For 9 films that contain nitrogen, the mean nearest-neighbour distance and minimum direct gap below were calculated with r2SCAN+D4 using the unnamed code.

```
crystal,crystal structure,film,mean nearest-neighbour distance (Å),minimum direct gap (eV)
Ga5AsP3N(100),Imm2,3.8 Å,2.17,0.92
CsCN(010),Amm2,8.6 Å,1.86,5.39
AlN(11-20),wurtzite,7.8 Å,1.83,3.33
Al2BN3(100),Cmc2_1,13.4 Å,1.68,3.34
Si3N4(0001),P6_3/m,5.8 Å,1.65,2.81
In3P2N(11-20),P3m1,3.9 Å,2.28,1.98
Zn2GaNO2(100),Cmc2_1,4.8 Å,1.89,2.05
Ga2PN(11-20),P3m1,3.5 Å,1.94,2.65
Sr2NF(001),Fd-3m,7.9 Å,2.54,1.08
```

Minimum direct gap and mean nearest-neighbour distance tend to run opposite ways: a larger minimum direct gap mostly means a smaller mean nearest-neighbour distance. CsCN(010) is an exception: its minimum direct gap is larger than that of Si3N4(0001) (5.39 eV against 2.81 eV), yet its mean nearest-neighbour distance is larger (1.86 Å against 1.65 Å). The largest minimum direct gap belongs to CsCN(010) (5.39 eV), the smallest minimum direct gap to Ga5AsP3N(100) (0.92 eV).